Table of densities of states near the Fermi level: crystals that contain platinum

I ran LAK calculations in VASP for 13 crystals that contain platinum and collected their densities of states near the Fermi level in the table below. Structure relaxation was done earlier, with r2SCAN. I did not calculate the mean atomic mass. It is fixed by the formula of each crystal.

| crystal | structure | mean atomic mass (u) | DOS within 0.2 eV of the Fermi level (states/eV per atom) |
|---|---|---|---|
| HfPtP2Cl2 | P2/m | 84.4 | 0.221 |
| Pd3PtSi2Ge2 | Pm | 89.5 | 0.230 |
| ZrPtP2Cl2 | P2/m | 69.9 | 0.236 |
| Al4NiCuPt2 | Cmmm | 77.5 | 0.284 |
| Al5CuPt | Cm | 56.2 | 0.301 |
| NiPtSi4 | R-3m | 61.0 | 0.305 |
| Cu2Pt | P-3m1 | 107.4 | 0.327 |
| AlCuAgPt | Pmmm | 98.4 | 0.331 |
| Pt2Si | P6_3/mmc | 139.4 | 0.373 |
| PtRu7 | Fmm2 | 112.8 | 0.842 |
| AlPt4 | I4/m | 161.5 | 0.999 |
| Ta3Nb3AlPt | R3 | 130.5 | 1.086 |
| CuPt7 | Fm-3m | 178.6 | 1.174 |

On the whole, the density of states near the Fermi level is higher where the mean atomic mass is higher. HfPtP2Cl2 and Al5CuPt go against this. HfPtP2Cl2 has the higher mean atomic mass of the two, 84.4 u compared with 56.2 u, but its density of states near the Fermi level, 0.221 states/eV per atom, is lower than the 0.301 states/eV per atom of Al5CuPt. Likewise, Pd3PtSi2Ge2 does not follow the trend when set against NiPtSi4: with 89.5 u its mean atomic mass is higher than the 61.0 u of NiPtSi4, and still its density of states near the Fermi level is lower (0.230 states/eV per atom vs. 0.305 states/eV per atom).